## Sheets that contain chromium: band gap and maximum atomic spin moment

Below are 15 sheets that contain chromium. For each one the table gives the band gap and maximum atomic spin moment, as calculated with LDA in CP2K. The geometries come from an earlier relaxation with rev-vdW-DF2.

```
crystal             form  band gap (eV)  max. spin moment of an atom (μB)
CrAgP2Se6   single layer          0.826                              3.24
CrBiS2Br2       2 layers          0.000                              3.35
CrSBr       single layer          0.279                              3.20
CrTe2           4 layers          0.000                              3.08
CrPSe4      single layer          0.000                              3.18
MnCrP2S6        2 layers          0.000                              4.27
CrPI        single layer          0.000                              2.61
Cr3AlCl4O4  single layer          0.686                              3.05
CrBr3       single layer          1.366                              3.23
CrCoS2Br2   single layer          0.000                              0.00
CrPS4       single layer          0.581                              3.12
CrSiTe3     single layer          0.527                              3.50
CrCuTe2         3 layers          0.000                              3.40
CrCl3       single layer          1.590                              3.12
TiCrTe4     single layer          0.000                              3.04
```

For maximum atomic spin moment, the extremes are MnCrP2S6 (4.27 μB), with the largest value, and CrCoS2Br2 (0.00 μB), with the smallest value. No clear pattern connects maximum atomic spin moment with band gap across the table. A mean maximum atomic spin moment of 2.45 μB applies to the 4 crystals that contain bromine, against 3.24 μB for all other entries.